# How crystals of space group R3m compare in longitudinal speed of sound, Young's modulus and Poisson's ratio

The table below lists the longitudinal speed of sound, Young's modulus and Poisson's ratio of 8 crystals of space group R3m, all calculated with r2SCAN in VASP.

| crystal | longitudinal speed of sound (km/s) | Young's modulus (GPa) | Poisson's ratio |
|---|---|---|---|
| MgTe | 3.9 | 36.3 | 0.340 |
| In2SbAs | 3.8 | 63.2 | 0.284 |
| AlGa3SbAs3 | 5.0 | 105.4 | 0.240 |
| MgS | 6.6 | 57.2 | 0.344 |
| AlN | 10.9 | 332.6 | 0.239 |
| Al2AsP | 6.9 | 121.6 | 0.257 |
| LaSbO3 | 3.8 | 41.0 | 0.368 |
| MgSe | 4.8 | 47.9 | 0.342 |

Sorting the table by Young's modulus reveals a broad trend: crystals with a higher Young's modulus mostly have a lower Poisson's ratio. MgS and MgTe do not fit the pattern. The Young's modulus of MgS, 57.2 GPa, is higher than that of MgTe, 36.3 GPa, but its Poisson's ratio is higher: 0.344 versus 0.340. The highest Poisson's ratio in the table belongs to LaSbO3, at 0.368, and the lowest Poisson's ratio to AlN, at 0.239. Splitting the table helps: the 3 entries that contain aluminium average 0.245 in Poisson's ratio, the remaining ones 0.336. Down a group, the Poisson's ratio declines at each step in this series: MgS 0.344, MgSe 0.342, MgTe 0.340.